## Minimum direct gap and formation energy of crystals that contain indium, calculated values

For 9 crystals that contain indium, the minimum direct gap and formation energy listed here were obtained from calculations with r2SCAN, carried out in GPAW. The values of mean atomic mass are taken from the formula of each crystal and were not calculated.

\begin{tabular}{lrrr}
\hline
crystal & mean atomic mass (u) & minimum direct gap (eV) & formation energy (eV/atom) \\
\hline
AlIn2Sb3 (I-4m2) & 103.7 & 0.6 & -0.25 \\
AlGa2In3Sb6 (Cm) & 103.5 & 0.2 & -0.23 \\
GaIn3Te2Se2 (F222) & 103.4 & 0.2 & -0.40 \\
In4SbP3 (P-43m) & 84.2 & 0.4 & -0.31 \\
Al3InSb3As (Cm) & 79.5 & 0.7 & -0.32 \\
Sc2GaInS6 (P-6m2) & 46.7 & 0.5 & -1.34 \\
YAlInN3 (Imm2) & 45.5 & 1.9 & -0.91 \\
Sc3InO6 (Pm) & 34.6 & 3.3 & -3.20 \\
Sc3Al2InN6 (C2) & 32.3 & 2.2 & -1.44 \\
\hline
\end{tabular}

As a rule, the formation energy and the mean atomic mass rise together in this table, although individual crystals may depart from this. The tendency does not hold for AlGa2In3Sb6 and AlIn2Sb3. With a formation energy of -0.23 eV/atom, AlGa2In3Sb6 lies above AlIn2Sb3 at -0.25 eV/atom, yet the mean atomic mass of AlGa2In3Sb6 is lower, with 103.5 u against 103.7 u. Of the crystals in the table, AlGa2In3Sb6 has the highest formation energy, at -0.23 eV/atom, and Sc3InO6 the lowest, at -3.20 eV/atom.